Crystals that contain gallium: density, maximum zone-centre phonon frequency without LO shift and minimum direct gap

Here we consider 7 crystals that contain gallium and report their density, maximum zone-centre phonon frequency without LO shift and minimum direct gap, which were calculated at the r2SCAN+rVV10 level with VASP 6.6.1.

| crystal | density (g/cm³) | max. phonon at Γ, no LO shift (cm⁻¹) | minimum direct gap (eV) |
|---|---|---|---|
| GaInTeSe (P-3m1) | 5.43 | 257 | 0.361 |
| Ga4TeSe3 (P3m1) | 5.13 | 306 | 1.037 |
| GaInSe2 (P-3m1) | 5.26 | 273 | 0.915 |
| GaInSe2 (P6_3mc) | 5.26 | 270 | 0.905 |
| GaSb (zinc blende) | 5.58 | 224 | 0.472 |
| Sc5GaN6 (P-62m) | 4.03 | 655 | 1.166 |
| GaAs (zinc blende) | 5.33 | 269 | 1.000 |

The maximum zone-centre phonon frequency without LO shift and the density broadly move in opposite directions: where the maximum zone-centre phonon frequency without LO shift is higher, the density is usually lower. Among these crystals, Sc5GaN6 has the highest maximum zone-centre phonon frequency without LO shift, at 655 cm⁻¹, while GaSb has the lowest, at 224 cm⁻¹.